### Table of density of states near the Fermi level and work function for films that contain ruthenium

For 8 films that contain ruthenium, density of states near the Fermi level and work function were calculated with r2SCAN+rVV10 using VASP. The results are given below. Atomic positions and cell parameters were taken from a preceding PBE relaxation.

| crystal | crystal structure | film | DOS within 0.2 eV of the Fermi level (states/eV per atom) | work function (eV) |
|---|---|---|---|---|
| RuW2Mo2(100) | – | 13 Å, Ru at the surface | 0.85 | 4.66 |
| ScTaRu2Si2(100) | Pmn2_1 | 4.0 Å | 0.63 | 4.03 |
| Al4RuMo(100) | Cmmm | 9.1 Å | 0.82 | 4.46 |
| BaCuRuAs2(100) | I-4m2 | 4.1 Å | 0.65 | 4.31 |
| RuMoP(10-10) | P-62m | 5.2 Å | 1.13 | 4.22 |
| TiRu(110) | CsCl type | 10.9 Å | 0.62 | 4.66 |
| RhRuO4(001) | P2_1/c | 7.7 Å | 0.49 | 5.61 |
| MgRuN2(11-20) | R3m | 6.5 Å | 0.41 | 3.98 |

From these data, no systematic connection between work function and density of states near the Fermi level can be stated. The largest value of work function is found for RhRuO4(001), the smallest for MgRuN2(11-20). The two values are 5.61 eV and 3.98 eV.